## Table of density of states near the Fermi level, distance to the site's neighbours and substitution energy for aluminium-doped crystals

The table holds calculated density of states near the Fermi level, distance to the site's neighbours and substitution energy. It covers 17 aluminium-doped crystals. The calculations used HSE06 in the unnamed code.

| crystal | crystal structure | defect | DOS within 0.4 eV of the Fermi level (states/eV per atom) | mean distance to neighbours (Å) | substitution energy (eV) |
|---|---|---|---|---|---|
| Hf2Ge | I4/mcm | Al-doped, cell of 24 atoms | 0.34 | 2.803 | 1.067 |
| Ti | hcp | Al-doped, cell of 36 atoms | 0.66 | 2.872 | −0.938 |
| Ba2IrO4 | I4/mmm | Al-doped, cell of 35 atoms | 0.24 | 1.968 | −6.100 |
| Ti4Co7Ge6 | Im-3m | Al-doped, cell of 34 atoms | 0.55 | 2.394 | −0.233 |
| Mo3Sn | Pm-3n | Al-doped, cell of 32 atoms | 0.45 | 2.767 | −1.282 |
| CuSn | NiAs type | Al-doped, cell of 32 atoms | 0.25 | 2.635 | 0.052 |
| HfB2 | P6/mmm | Al-doped, cell of 54 atoms | 0.08 | 1.995 | 3.847 |
| Rh | fcc | Al-doped, cell of 27 atoms | 0.88 | 2.637 | −2.355 |
| PtSn2 | fluorite | Al-doped, cell of 24 atoms | 0.28 | 2.697 | −0.742 |
| Hf5Ge3 | P6_3/mcm | Al-doped, cell of 32 atoms | 0.36 | 2.923 | 0.871 |
| ZrB2 | P6/mmm | Al-doped, cell of 24 atoms | 0.09 | 2.009 | 3.411 |
| Nb | bcc | Al-doped, cell of 32 atoms | 1.11 | 2.853 | −0.923 |
| YB6 | Pm-3m | Al-doped, cell of 28 atoms | 0.12 | 2.012 | 3.652 |
| Y5Si3 | P6_3/mcm | Al-doped, cell of 32 atoms | 0.44 | 3.228 | 1.190 |
| Mg2Pt | I4/mcm | Al-doped, cell of 24 atoms | 0.28 | 2.577 | −0.149 |
| Ni2Si3 | P6_3/mmc | Al-doped, cell of 30 atoms | 0.22 | 2.505 | 1.841 |
| NbN | NiAs type | Al-doped, cell of 36 atoms | 0.18 | 2.153 | 2.313 |

In most cases a higher density of states near the Fermi level goes with a lower substitution energy. This is a tendency, not a law. Compare Al-doped Ti4Co7Ge6 and Al-doped Ba2IrO4. The density of states near the Fermi level of Al-doped Ti4Co7Ge6 is higher: 0.55 states/eV per atom against 0.24 states/eV per atom. But its substitution energy is higher: −0.233 eV against −6.100 eV. Split the table. The 3 crystals that contain boron average 3.637 eV in substitution energy. The others average −0.385 eV. The substitution energy is highest for Al-doped HfB2, 3.847 eV, and lowest for Al-doped Ba2IrO4, −6.100 eV.

The defects are neutral. Their energies refer to atoms exchanged with the pure elements.